Calculated band gap and volume per atom for crystals that contain oxygen

Let's look at 11 crystals that contain oxygen. We use the unnamed code with r2SCAN+D3(BJ)-ATM to calculate their band gap and volume per atom, and the table sums them up.

| crystal | band gap (eV) | volume per atom (Å³) |
|---|---|---|
| SnO2 (fluorite) | 0.89 | 10.783 |
| Ba2ZrTiO6 (Fm-3m) | 2.83 | 13.650 |
| H3Se2C4NO (P-1) | 0.87 | 13.219 |
| SnO2 (P3_221) | 2.32 | 16.046 |
| ScAlO3 (R-3c) | 4.52 | 9.352 |
| SiO2 (P3_221) | 6.67 | 12.388 |
| LiAlO2 (P4_12_12) | 5.55 | 10.286 |
| La2ScInO6 (P2_1/c) | 4.38 | 13.614 |
| Ca6SiGeO2 (P4/mmm) | 0.18 | 20.478 |
| Te2H3C4NO (P-1) | 0.00 | 14.715 |
| Ca3GeO (Pm-3m) | 0.22 | 20.532 |

Of all these crystals, ScAlO3 shows the smallest volume per atom at 9.352 Å³, while Ca3GeO reaches 20.532 Å³, the largest volume per atom here. If we compare any two crystals, the one with the larger band gap most often has the smaller volume per atom. Take La2ScInO6 and SnO2 (fluorite). The band gap of La2ScInO6 is larger, 4.38 eV against 0.89 eV, but its volume per atom, 13.614 Å³, is larger than that of SnO2 (fluorite), 10.783 Å³.